Band gap and lattice parameter a for a set of crystals of space group R3m

The table lists 8 crystals of space group R3m with their band gap and lattice parameter a. All values were calculated with optB88-vdW in Quantum ESPRESSO.

```
crystal    band gap (eV)  a (Å)
SbAsTeSe2          0.351  4.057
LiInTe2            0.000  4.562
RbIO3              2.473  6.349
LiGaTe2            0.000  4.401
BiSbTeSe2          0.421  4.231
LiYTe2             1.504  4.760
RbBrO3             3.536  6.173
RbClO3             4.929  6.050
```

- The lattice parameter a is largest for RbIO3 (6.349 Å) and smallest for SbAsTeSe2 (4.057 Å).
- The lattice parameter a and the band gap tend to rise together. A larger lattice parameter a usually comes with a larger band gap.
- BiSbTeSe2 and LiInTe2 are a counterexample. With 4.562 Å against 4.231 Å, LiInTe2 has the larger lattice parameter a. But its band gap is smaller: 0.000 eV, against 0.421 eV for BiSbTeSe2.
- Group the crystals that contain tellurium. There are 5 of them, with a mean lattice parameter a of 4.402 Å. The others average 6.191 Å.